The table below lists the densities of states near the Fermi level of 10 crystals that contain fluorine, as calculated with rev-vdW-DF2 in Quantum ESPRESSO. The mean atomic mass given in the table is not a result of the calculations but follows directly from the formula.

```
crystal	structure	DOS within 0.2 eV of the Fermi level (states/eV per atom)	mean atomic mass (u)
HgF	zinc blende	0.419	110
In2SbF	P-6m2	0.411	93
CdSiAsF	P3m1	0.337	59
HgF	wurtzite	0.295	110
Ga2SbF	P-6m2	0.215	70
NbPF	P-6m2	0.425	48
HgF	rock salt	0.460	110
Al2SbF	P-6m2	0.423	49
CdCuH2F2	Cmmm	0.238	36
SnPbPF	Amm2	0.241	94
```

The density of states near the Fermi level and the mean atomic mass show no discernible correlation here.

A calculation of this type says nothing about whether a given crystal can be made, and some of those listed here exist only on paper.